Calculations with PBEsol in ABINIT gave the density of states near the Fermi level and Fermi velocity of 14 crystals that contain carbon, which are collected in the table. The structures used were those relaxed previously with PBE, a separate method. Unlike the other columns, the mean atomic mass was not calculated but derived from the formula.

| crystal | DOS within 0.2 eV of the Fermi level (states/eV per atom) | mean atomic mass (u) | mean Fermi velocity (×10⁵ m/s) |
|---|---|---|---|
| TaNbC2 (P4/mmm) | 0.34 | 74 | 8.50 |
| VWC2 (P-6m2) | 0.52 | 65 | 4.63 |
| TaC (P6_3/mmc) | 0.45 | 96 | 6.08 |
| NbVC2 (P-6m2) | 0.59 | 42 | 4.35 |
| ZrVC2 (R-3m) | 0.45 | 42 | 3.95 |
| Nb2CN (Imm2) | 0.52 | 53 | 3.40 |
| ZrTiC2 (P4/mmm) | 0.16 | 41 | 4.98 |
| CoBC (P-6m2) | 1.04 | 27 | 1.88 |
| HfNbC2 (P4/mmm) | 0.30 | 74 | 6.93 |
| MoSiC2 (R3m) | 0.40 | 37 | 3.08 |
| NbCrCN (P3m1) | 0.23 | 43 | 2.61 |
| ZrAlC2 (P4/mmm) | 0.61 | 36 | 4.45 |
| TiVC2 (R-3m) | 0.42 | 31 | 4.06 |
| HfTiC2 (P4/mmm) | 0.15 | 63 | 5.28 |

The highest Fermi velocity in the table is that of TaNbC2, at 8.50 ×10⁵ m/s, and the lowest is that of CoBC, at 1.88 ×10⁵ m/s. As a tendency, the crystals whose mean atomic mass is higher also show a higher Fermi velocity. Compared with ZrAlC2, NbCrCN has a higher mean atomic mass, 43 u against 36 u. Its Fermi velocity, however, is lower: 2.61 ×10⁵ m/s against 4.45 ×10⁵ m/s.